## Formation energy, band gap and density for a set of crystals that contain zinc

I calculated the formation energy, band gap and density of 8 crystals that contain zinc with PW91 in VASP, and the results are in the table below. The mean atomic mass is given by the formula alone, so it is not a calculated result.

| crystal | structure | mean atomic mass (u) | formation energy (eV/atom) | band gap (eV) | density (g/cm³) |
|---|---|---|---|---|---|
| Na2VZnO4 | P-6m2 | 28.29 | -1.758 | 0.0 | 3.516 |
| Zn2SnO4 | spinel | 44.78 | -1.479 | 0.4 | 6.193 |
| Y2Zn2AuPt | P4mm | 116.77 | -0.684 | 0.0 | 9.613 |
| Zn2SiGeN4 | Pc | 35.94 | -0.491 | 2.4 | 5.330 |
| Hf2Ti2ZnAu | Cm | 119.18 | -0.279 | 0.0 | 10.717 |
| HfZn2 | cubic Laves | 103.08 | -0.196 | 0.0 | 10.360 |
| Ti3Zn | Cu3Au type | 52.25 | -0.114 | 0.0 | 5.376 |
| Li2Zn | R3m | 26.42 | -0.066 | 0.0 | 2.618 |

Crystals with a higher density mostly have a higher mean atomic mass as well. Compare Zn2SnO4 and Ti3Zn: the density is higher for Zn2SnO4 (6.193 g/cm³, against 5.376 g/cm³), but the mean atomic mass is lower (44.78 u, against 52.25 u). The volume per atom explains why Ti3Zn comes out less dense than Zn2SnO4 despite its heavier atoms. Each atom in Ti3Zn has 16.14 Å³, while in Zn2SnO4 it has 12.01 Å³.

Keep in mind that these calculations say nothing about whether each crystal can actually be made. Some of them are known only on paper.